# Films that contain tantalum and their ionisation energy, band gap and electron affinity

The following table gives the ionisation energy, band gap and electron affinity of 6 films that contain tantalum, as calculated with PBEsol in CP2K 2026.2. The crystal structures had been relaxed beforehand with r2SCAN.

| crystal | crystal structure | film | ionisation energy (eV) | band gap (eV) | electron affinity (eV) |
|---|---|---|---|---|---|
| Sr2TaGaO6(100) | I4/m | 8.3 Å | 5.84 | 3.0 | 2.8 |
| ScTaO4(010) | P-1 | 5.1 Å | 3.95 | 2.9 | 1.1 |
| TaVO5(010) | P2_1/m | 5.6 Å | 6.96 | 2.0 | 4.9 |
| TaCrO4(110) | I4_1md | 7.0 Å | 6.19 | 0.8 | 5.4 |
| MgTaNbO6(100) | P-42_1m | 9.5 Å | 8.03 | 2.8 | 5.2 |
| TaNbO5(010) | P2_1/m | 5.7 Å | 6.21 | 2.2 | 4.0 |

- The ionisation energy ranged from 3.95 eV for ScTaO4(010) to 8.03 eV for MgTaNbO6(100).
- Crystals with a higher ionisation energy generally also had a larger electron affinity.
- This did not hold for TaVO5(010) and TaCrO4(110). The ionisation energy of TaVO5(010), 6.96 eV, exceeded that of TaCrO4(110), 6.19 eV, but the electron affinity of TaVO5(010) was smaller, at 4.9 eV against 5.4 eV.